# Computed shear modulus and longitudinal speed of sound for a set of crystals with the half-Heusler structure

Listed below are 7 crystals with the half-Heusler structure with their shear modulus and longitudinal speed of sound. All values were computed with PET-OMat-S using UPET.

| crystal | shear modulus (GPa) | longitudinal speed of sound (km/s) |
|---|---|---|
| MgAuSn | 10.05 | 3.05 |
| YPtBi | 42.44 | 3.57 |
| AlCuAg | 5.70 | 3.84 |
| HfAlCu | 59.44 | 4.79 |
| AlGaCu | 31.48 | 4.80 |
| HfPtSi | 74.32 | 4.84 |
| TiPdSi | 60.93 | 6.25 |

- TiPdSi has the highest longitudinal speed of sound in the table, 6.25 km/s. The lowest is that of MgAuSn, 3.05 km/s.
- The table shows a broad positive relation between shear modulus and longitudinal speed of sound: a higher shear modulus usually accompanies a higher longitudinal speed of sound.
- An exception is MgAuSn: its shear modulus is higher than that of AlCuAg (10.05 GPa against 5.70 GPa), yet its longitudinal speed of sound is lower (3.05 km/s against 3.84 km/s).